Using VASP with PBEsol, the ionisation energy, electron affinity and band gap were calculated for 14 films that contain tellurium, and the results are collected below.

| crystal | crystal structure | film | ionisation energy (eV) | electron affinity (eV) | band gap (eV) |
|---|---|---|---|---|---|
| CaMgTe2(11-20) | P3m1 | 7.1 Å | 5.29 | 2.851 | 2.44 |
| CaPbTe2(11-20) | R-3m | 4.5 Å | 5.05 | 2.922 | 2.13 |
| Zn2Hg3Te4Se(11-20) | R3m | 4.4 Å | 5.25 | 3.586 | 1.66 |
| GaAgTe2(110) | I-42d | 11.1 Å | 5.20 | 3.975 | 1.23 |
| K2BiSbTe4(010) | C2/m | 8.9 Å | 4.39 | 3.206 | 1.18 |
| Na2CdSnTe4(100) | I-42m | 8.2 Å | 5.57 | 4.489 | 1.08 |
| Pb4TeSe2S(100) | I4/mmm | 6.2 Å | 4.28 | 3.273 | 1.00 |
| BaTe3(100) | P-42_1m | 11.9 Å | 4.94 | 4.026 | 0.92 |
| Cd2Pb3Te5(100) | C2/m | 12.8 Å | 4.88 | 4.214 | 0.66 |
| BiSbTe2S(010) | Pm | 10.5 Å | 4.94 | 4.412 | 0.53 |
| MgTe(110) | rock salt | 16.7 Å | 4.72 | 4.318 | 0.41 |
| HgTe(110) | – | 12 Å, Te at the surface | 4.82 | 4.453 | 0.37 |
| Pb2TeSe(110) | Pmc2_1 | 9.5 Å | 4.46 | 4.101 | 0.36 |
| GeSn4Te5(11-20) | R-3m | 8.8 Å | 4.44 | 4.086 | 0.36 |

- Among the crystals listed, Na2CdSnTe4(100) has the largest electron affinity (4.489 eV) and CaMgTe2(11-20) the smallest (2.851 eV).
- In general, the band gap is smaller where the electron affinity is larger, although the trend is not strict.
- The tendency does not hold for Na2CdSnTe4(100) and GeSn4Te5(11-20). Although Na2CdSnTe4(100) has a larger electron affinity (4.489 eV, against 4.086 eV for GeSn4Te5(11-20)), its band gap of 1.08 eV is larger than the 0.36 eV of GeSn4Te5(11-20).